# Density of states near the Fermi level and Fermi velocity of crystals of two elements

For 7 crystals of two elements, the density of states near the Fermi level and Fermi velocity given below were calculated with LDA, using Elk 10.4.9. Before these calculations, the structures had been relaxed with r2SCAN. Unlike the other columns, the mean atomic mass is obtained directly from the formula and not from the calculations.

```
crystal   structure  DOS within 0.2 eV of the Fermi level (states/eV per atom)  mean Fermi velocity (×10⁵ m/s)  mean atomic mass (u)
TiCu        WC type                                                       1.18                           2.709                    56
GaIr3    Cu3Au type                                                       1.15                           2.966                   162
TiSb      rock salt                                                       1.09                           3.383                    85
TiMo           C2/m                                                       1.20                           3.463                    72
PtO2       fluorite                                                       0.54                           4.887                    76
NbRh3    Cu3Au type                                                       0.57                           5.206                   100
AlSb          I-4m2                                                       0.40                          11.293                    74
```

The density of states near the Fermi level is highest for TiMo, at 1.20 states/eV per atom, and lowest for AlSb, at 0.40 states/eV per atom. In general, the Fermi velocity is lower where the density of states near the Fermi level is higher. TiMo and GaIr3 are one exception. TiMo has the higher density of states near the Fermi level of the two, 1.20 states/eV per atom compared with 1.15 states/eV per atom, while its Fermi velocity, 3.463 ×10⁵ m/s, is higher than that of GaIr3, 2.966 ×10⁵ m/s. The 3 crystals that contain titanium have a mean density of states near the Fermi level of 1.16 states/eV per atom, the others a mean of 0.67 states/eV per atom.